In this section we look at 13 crystals that contain sulfur, whose formation energy and basal-plane lattice thermal conductivity at 300 K were calculated with r2SCAN in the unnamed plane-wave code and are given in the table below.

```
crystal             formation energy (eV/atom)  basal-plane lattice thermal conductivity at 300 K (W/(m K))
Zn3Hg3Se2S4 (P3m1)                      -0.545                                                            2
CuInS2 (P3m1)                           -0.576                                                            6
Zn5HgSe2S4 (P3m1)                       -0.803                                                            4
ZnCd3S4 (P3m1)                          -0.843                                                            8
Zn3CdSe2S2 (P3m1)                       -0.867                                                           10
Zn3Cd2SeS4 (I-4m2)                      -0.888                                                            7
Zn3CdSeS3 (P3m1)                        -0.892                                                           11
CdZnS2 (P-4m2)                          -0.893                                                           15
Zn3CdS4 (P-4m2)                         -0.942                                                           14
Zn6SeS5 (P3m1)                          -0.963                                                           20
MgZn3Se2S2 (P3m1)                       -1.076                                                           15
Mg2Zn3SeS4 (I-4m2)                      -1.206                                                           16
Mg3Zn3Se2S4 (P3m1)                      -1.270                                                           15
```

The basal-plane lattice thermal conductivity at 300 K is highest for Zn6SeS5, where it reaches 20 W/(m K), and lowest for Zn3Hg3Se2S4, where it comes to 2 W/(m K). In most cases, a crystal with a higher basal-plane lattice thermal conductivity at 300 K has a lower formation energy, though this should be read as a tendency rather than a strict rule. The tendency does not hold for Zn6SeS5 and Mg3Zn3Se2S4. With a higher basal-plane lattice thermal conductivity at 300 K (20 W/(m K) against 15 W/(m K)), Zn6SeS5 still has a higher formation energy (-0.963 eV/atom against -1.270 eV/atom).

These calculations do not show whether each crystal here can be made, and a few of them exist only on paper.